Computed lattice parameter a and Fermi velocity for a set of crystals of the CsCl type that contain molybdenum

Calculations with PBEsol in GPAW yielded the lattice parameter a and Fermi velocity of 6 crystals of the CsCl type that contain molybdenum, which are listed below.

<table>
<tr><th>crystal</th><th>a (Å)</th><th>mean Fermi velocity (×10⁵ m/s)</th></tr>
<tr><td>TaMo</td><td>3.20</td><td>7.90</td></tr>
<tr><td>NbMo</td><td>3.19</td><td>8.49</td></tr>
<tr><td>PtMo</td><td>3.14</td><td>3.99</td></tr>
<tr><td>TiMo</td><td>3.13</td><td>4.26</td></tr>
<tr><td>CoMo</td><td>2.97</td><td>2.96</td></tr>
<tr><td>MnMo</td><td>2.96</td><td>3.40</td></tr>
</table>

The largest lattice parameter a in the table is that of TaMo, at 3.20 Å, whereas MnMo, at 2.96 Å, has the smallest. The data suggest that the lattice parameter a is generally larger in crystals whose Fermi velocity is higher. One departure from the trend involves NbMo and TaMo: NbMo has the higher Fermi velocity of the two (8.49 ×10⁵ m/s versus 7.90 ×10⁵ m/s) but the smaller lattice parameter a (3.19 Å versus 3.20 Å).